Calculated with PBE0@PBE in GPAW 26.7.0: minimum direct gap, electron affinity and ionisation energy for 15 films that contain gallium. Geometries come from an earlier relaxation with PBE.

| crystal | crystal structure | film | minimum direct gap (eV) | electron affinity (eV) | ionisation energy (eV) |
|---|---|---|---|---|---|
| GaInP2(11-20) | R3m | 4.1 Å | 3.44 | 3.0 | 6.31 |
| AlGa4As5(010) | Cm | 6.1 Å | 2.09 | 4.2 | 5.84 |
| AgGaS2(110) | I-42d | 10.2 Å | 3.44 | 3.8 | 7.18 |
| AlGa2InP4(010) | Cm | 5.9 Å | 2.02 | 4.3 | 6.23 |
| GaInO3(0001) | R-3 | 14.3 Å | 3.78 | 4.1 | 7.82 |
| GaAs(110) | zinc blende | 12.2 Å | 2.09 | 3.5 | 5.62 |
| BaGa2As2(010) | P2_1/c | 10.1 Å | 1.95 | 3.0 | 4.68 |
| Al5Ga5As6P4(11-20) | – | 10 Å, P at the surface | 2.35 | 3.9 | 6.02 |
| BaLaGaO4(100) | I4mm | 9.9 Å | 4.23 | 1.7 | 5.93 |
| GaAlN2(010) | Cm | 6.3 Å | 4.21 | 2.9 | 7.15 |
| AlGa4P5(100) | Imm2 | 3.9 Å | 3.40 | 3.1 | 6.52 |
| Al5Ga5Sb4As6(11-20) | – | 10 Å, Sb at the surface | 1.85 | 3.7 | 5.31 |
| AlGaWO6(100) | P-42_1m | 9.2 Å | 4.02 | 5.2 | 9.24 |
| Ga5AsP4(010) | Cm | 5.9 Å | 2.20 | 4.3 | 6.07 |
| AlGaIn2N4(11-20) | P3m1 | 8.4 Å | 2.46 | 4.0 | 6.49 |

Minimum direct gap spans from 1.85 eV for Al5Ga5Sb4As6(11-20) to 4.23 eV for BaLaGaO4(100). A higher ionisation energy generally goes with a larger minimum direct gap here, though not in every case. One exception: the ionisation energy of AlGa4P5(100) is higher than that of BaLaGaO4(100), 6.52 eV against 5.93 eV, yet its minimum direct gap, 3.40 eV, is smaller than 4.23 eV.